# A table of minimum direct gap, density and volume per atom for crystals of space group P3m1

The following table collects minimum direct gap, density and volume per atom for 6 crystals of space group P3m1. These are calculated values, obtained with PBE using GPAW 26.7.0.

| crystal | minimum direct gap (eV) | density (g/cm³) | volume per atom (Å³) |
|---|---|---|---|
| Al3In2BN6 | 0.30 | 4.83 | 11.615 |
| Zn3SnO4 | 0.63 | 5.69 | 13.826 |
| VGaC2 | 1.22 | 4.79 | 12.548 |
| Al5InP6 | 1.64 | 2.77 | 21.765 |
| SiC3 | 2.87 | 3.25 | 8.188 |
| AlB3N4 | 4.89 | 3.37 | 7.115 |

The minimum direct gap ranges from 0.30 eV for Al3In2BN6 to 4.89 eV for AlB3N4. If we compare the density with the minimum direct gap, we see a general tendency for a higher density to come with a smaller minimum direct gap. We should not read too much into this tendency. For AlB3N4 the density is 3.37 g/cm³ and for Al5InP6 it is 2.77 g/cm³, so AlB3N4 has the higher density. Its minimum direct gap, however, is larger, at 4.89 eV against 1.64 eV.